## A comparison of formation energy and density of states near the Fermi level in crystals that contain bismuth

In the following table, 8 crystals that contain bismuth are compared by their formation energy and density of states near the Fermi level. These values come from calculations with PBEsol in CP2K. The mean atomic mass does not come from the calculations, since it is fixed by the chemical formula.

```
crystal	mean atomic mass (u)	formation energy (eV/atom)	DOS within 0.2 eV of the Fermi level (states/eV per atom)
Au3Bi2 (P-3m1)	201.8	0.047	0.414
BiSb (P4/mmm)	165.4	0.065	0.546
TiRuBi2O6 (C2/m)	66.3	-1.413	0.468
Ca2TiBiO6 (Fm-3m)	43.3	-2.286	0.186
LaRu2BiO6 (R32)	64.6	-1.508	0.527
TiSn2BiO6 (Fm-3m)	59.0	-1.497	0.197
TlBi (CsCl type)	206.7	0.061	0.568
CaAuBi (half-Heusler)	148.7	-0.724	0.125
```

Among these crystals, the formation energy is highest for BiSb (0.065 eV/atom) and lowest for Ca2TiBiO6 (-2.286 eV/atom). On the whole, the formation energy tends to be higher where the mean atomic mass is higher. Au3Bi2 departs from this tendency: its mean atomic mass is higher than that of BiSb (201.8 u against 165.4 u), yet its formation energy is lower (0.047 eV/atom against 0.065 eV/atom). A mean formation energy of -1.676 eV/atom is found for the 4 crystals that contain oxygen, while the other crystals have a mean of -0.138 eV/atom.